Table of formation energy and volume per atom for crystals that contain hafnium

The table below lists the formation energy and volume per atom of 20 crystals that contain hafnium, calculated with SevenNet-l3i5+D3(BJ) in SevenNet 0.13.0.

```
crystal             formation energy (eV/atom)  volume per atom (Å³)
HfSn2Se4S2 (Cm)                          −0.75                24.449
ZrHf2TiSe8 (I-42m)                       −1.04                23.104
HfSe2 (Pca2_1)                           −1.22                21.949
ZrHfS4 (Pmmn)                            −1.48                20.349
HfSi2GeN4O2 (P1)                         −1.49                13.507
ZrHf3S8 (R-3m)                           −1.68                22.155
ZrHf3S8 (P2/m)                           −1.68                21.755
ZrHf3N4Cl4 (Cm)                          −1.99                16.955
Hf2N2O (I4/mmm)                          −2.27                17.218
Hf2N2O (P-1)                             −2.28                12.440
NaHfNbPbO6 (F-43m)                       −2.51                13.439
RbHf2AlSO5 (Pmmm)                        −2.55                16.267
Sr2HfPbO6 (P4/mmm)                       −2.59                14.672
HfGeO4 (I4_1/a)                          −2.69                10.408
NaCaHfNbO6 (F-43m)                       −2.89                13.180
HfSi3O8 (C2)                             −2.90                17.260
HfTiSi2O8 (I-4m2)                        −3.04                10.338
NaLaHf2O6 (I-42m)                        −3.34                13.263
Y4Hf3TiO14 (R-3m)                        −3.57                12.720
HfO2 (Pca2_1)                            −3.61                11.091
```

In general, the larger the volume per atom, the higher the formation energy, although the trend is not strict. Compare HfSi3O8 and Hf2N2O (P-1): the volume per atom is 17.260 Å³ for HfSi3O8 and 12.440 Å³ for Hf2N2O (P-1), so HfSi3O8 has the larger volume per atom. Its formation energy, however, is lower: −2.90 eV/atom against −2.28 eV/atom. Averaged over the 3 crystals that contain selenium, the volume per atom is 23.167 Å³, compared with 15.119 Å³ for the remaining crystals.